This table covers 7 crystals of three elements. The columns give minimum direct gaps, calculated with HSE06@PBE in GPAW. Before these calculations, the structures had been relaxed with LDA. The mean atomic mass comes from the formula, not from the calculations.

| crystal | structure | minimum direct gap (eV) | mean atomic mass (u) |
|---|---|---|---|
| Ca5ZnO6 | P-3m1 | 5.2 | 30 |
| MgCdTe2 | P3m1 | 2.2 | 98 |
| Zn4WO7 | F-43m | 4.8 | 46 |
| Si2GeN4 | R3m | 4.0 | 26 |
| CsLaO2 | P4mm | 2.9 | 76 |
| CsGaF4 | I-4m2 | 8.1 | 46 |
| MgZn2Te3 | Imm2 | 2.6 | 90 |

A higher mean atomic mass mostly goes with a smaller minimum direct gap. CsGaF4 does not follow this. Its mean atomic mass is higher than that of Si2GeN4, 46 u against 26 u. Yet its minimum direct gap is larger: 8.1 eV against 4.0 eV.